The defect formation energy, maximum shift of a host atom and outward shift of the neighbours of gallium vacancies

Listed below are the defect formation energy, maximum shift of a host atom and outward shift of the neighbours of 11 gallium vacancies, as calculated in UPET 0.3.1 with PET-OMat-S.

```
crystal    crystal structure                                                                    defect  defect formation energy (eV)  max. shift of a host atom (Å)  mean outward shift of neighbours (Å)
LaGaO3                  R-3c                                              Ga vacancy, cell of 29 atoms                          8.15                           0.26                                  0.09
Ti3Ga               P6_3/mmc                                              Ga vacancy, cell of 23 atoms                          2.14                           0.03                                  0.02
Ga4SbAs3                P3m1                                Ga vacancy (site 4 of 4), cell of 31 atoms                          1.60                           0.35                                 -0.31
AlGa3InP5                R3m                                Ga vacancy (site 1 of 3), cell of 39 atoms                          4.03                           0.23                                 -0.09
Ga2SbP                  P3m1                       Ga vacancy (next to 3 P and 1 Sb), cell of 35 atoms                          2.30                           0.40                                 -0.14
GaInSbAs                P3m1                               Ga vacancy (next to 4 As), cell of 31 atoms                          2.48                           0.42                                 -0.10
GaMo3                  Pm-3n                                              Ga vacancy, cell of 31 atoms                          3.22                           0.04                                 -0.04
Ga2InAsP2               Imm2                                              Ga vacancy, cell of 29 atoms                          3.63                           0.37                                 -0.18
GaIn2N3                 C2/m  Ga vacancy, +2.25% biaxial strain in the (10-10) plane, cell of 23 atoms                          4.41                           0.17                                  0.16
Ga2AsP                 P-4m2                                              Ga vacancy, cell of 31 atoms                          3.44                           0.32                                 -0.20
Ga3AsP2                 P3m1                                Ga vacancy (next to 4 P), cell of 23 atoms                          3.98                           0.18                                 -0.08
```

The outward shift of the neighbours and the maximum shift of a host atom tend to move in opposite directions: crystals with a larger outward shift of the neighbours mostly show a smaller maximum shift of a host atom. The Ga vacancy in GaInSbAs departs from this tendency: its outward shift of the neighbours is larger than that of the Ga vacancy in Ga4SbAs3 (-0.10 Å against -0.31 Å), yet its maximum shift of a host atom is larger (0.42 Å against 0.35 Å). Averaged over the 3 crystals that contain antimony, the maximum shift of a host atom is 0.39 Å. For the others, the mean is 0.20 Å. The largest maximum shift of a host atom in the table belongs to the Ga vacancy in GaInSbAs, at 0.42 Å, while the smallest is that of the Ga vacancy in Ti3Ga, at 0.03 Å. All defects are neutral, and their energies refer to the exchange of atoms with the pure elements.